# Computed effective electron mass, effective hole mass and density in crystals that contain arsenic

Calculations with PBEsol, performed in GPAW, provide the effective electron mass, effective hole mass and density of the 11 crystals that contain arsenic gathered in the following table.

```
crystal,electron mass (mₑ),hole mass (mₑ),density (g/cm³)
Na3AsSe3 (R3c),0.90,1.07,3.7
Cs2SiAsP (Ima2),0.55,0.68,4.0
Pb2Sb3AsO12 (P312),0.39,0.67,6.8
Al2GaSbAs2 (Imm2),0.35,0.17,4.4
B3AsP2 (P3m1),0.31,0.26,3.8
K4MgAsP (R3m),0.20,2.11,1.9
Al2SbAs (Cm),0.10,0.21,4.0
Mg2Ge2SbAs2P (C2),0.09,0.15,4.1
AlGaSbAs (R3m),0.08,0.11,4.7
AlGaInAs3 (Cc),0.04,0.10,4.9
AlGaInAs3 (P1),0.04,0.10,4.9
```

A higher density generally goes along with a smaller effective hole mass in this set. An example of an exception is provided by Pb2Sb3AsO12 and Mg2Ge2SbAs2P. The density is higher for Pb2Sb3AsO12 (6.8 g/cm³) than for Mg2Ge2SbAs2P (4.1 g/cm³), but the effective hole mass is larger for Pb2Sb3AsO12, at 0.67 mₑ against 0.15 mₑ.

Among these crystals, Pb2Sb3AsO12 has the highest density, at 6.8 g/cm³, while K4MgAsP has the lowest, at 1.9 g/cm³. The 4 crystals that contain phosphorus have a mean density of 3.4 g/cm³, compared with 4.8 g/cm³ for the rest.